Outward shift of the neighbours, maximum shift of a host atom and defect formation energy in point defects in crystals that contain lanthanum

Using PET-OMat-S as implemented in UPET 0.3.1, the outward shift of the neighbours, maximum shift of a host atom and defect formation energy were computed for 13 point defects in crystals that contain lanthanum. The table summarizes these values.

```
crystal	crystal structure	defect	mean outward shift of neighbours (Å)	max. shift of a host atom (Å)	defect formation energy (eV)
La4BiSb	I4mm	Bi vacancy, cell of 29 atoms	0.005	0.1	3.645
LaAl2Ru2B	P4/mmm	B vacancy, cell of 23 atoms	0.073	0.1	1.779
LaRu2Si2	I4/mmm	Ru vacancy, cell of 24 atoms	-0.080	0.1	2.498
LaTi3Si4	Pm	Si vacancy (site 3 of 4), cell of 31 atoms	0.015	0.1	2.666
CaLaSn	P6_3/mmc	Sn-on-Ca antisite, cell of 36 atoms	-0.110	0.3	0.106
La4Sb3	I-43d	Sb vacancy, cell of 27 atoms	0.044	0.1	0.843
LaNdTe6	–	Nd vacancy, sheet, cell of 31 atoms	-0.016	0.1	5.492
LaAl2Ge2	P-3m1	Ge-on-Al antisite, −1.5% biaxial strain in the (0001) plane, cell of 45 atoms	0.028	0.1	0.709
KLaC4	C2	C vacancy (5-fold site), cell of 23 atoms	-0.217	0.8	2.688
LaMo6S8	R-3	La-on-Mo antisite, cell of 30 atoms	0.111	0.8	0.494
LaSbTe	P4/nmm	Te vacancy, cell of 23 atoms	0.113	0.1	2.259
LaYAlGaO6	R3	Y vacancy, cell of 39 atoms	0.264	0.3	11.764
LaAl4Co	Pmma	Al vacancy (next to 2 Co), cell of 23 atoms	0.037	0.1	2.030
```

The defect formation energy ranges from 0.106 eV for the Sn-on-Ca antisite in CaLaSn to 11.764 eV for the Y vacancy in LaYAlGaO6. In this table, the defect formation energy and the maximum shift of a host atom show no clear relation to each other.